Calculated Fermi velocities of crystals of space group P3m1

The Fermi velocities listed here for 7 crystals of space group P3m1 are calculated values. We obtained them with WC in GPAW 26.7.0. The structures used here are not relaxed with the same method. They were relaxed earlier with PBE. Keep in mind that the mean atomic mass is fixed by the formula alone and is not a calculated result.

```
crystal  mean Fermi velocity (×10⁵ m/s)  mean atomic mass (u)
Nb2CO                               2.8                    53
V2GeSn                              3.0                    73
GaInSbP                             3.5                    84
PtTeSe                              4.9                   134
Hf2GeSn                             4.8                   137
Ta2GeSn                             3.2                   138
GeSnPb2                             7.3                   151
```

- As a rule, the mean atomic mass is higher where the Fermi velocity is higher. This is a tendency, not a strict law.
- Compare PtTeSe with Ta2GeSn. Although PtTeSe has the higher Fermi velocity (4.9 ×10⁵ m/s, against 3.2 ×10⁵ m/s), its mean atomic mass of 134 u is lower than the 138 u of Ta2GeSn.
- Of the crystals listed, GeSnPb2 has the highest Fermi velocity (7.3 ×10⁵ m/s) and Nb2CO the lowest (2.8 ×10⁵ m/s).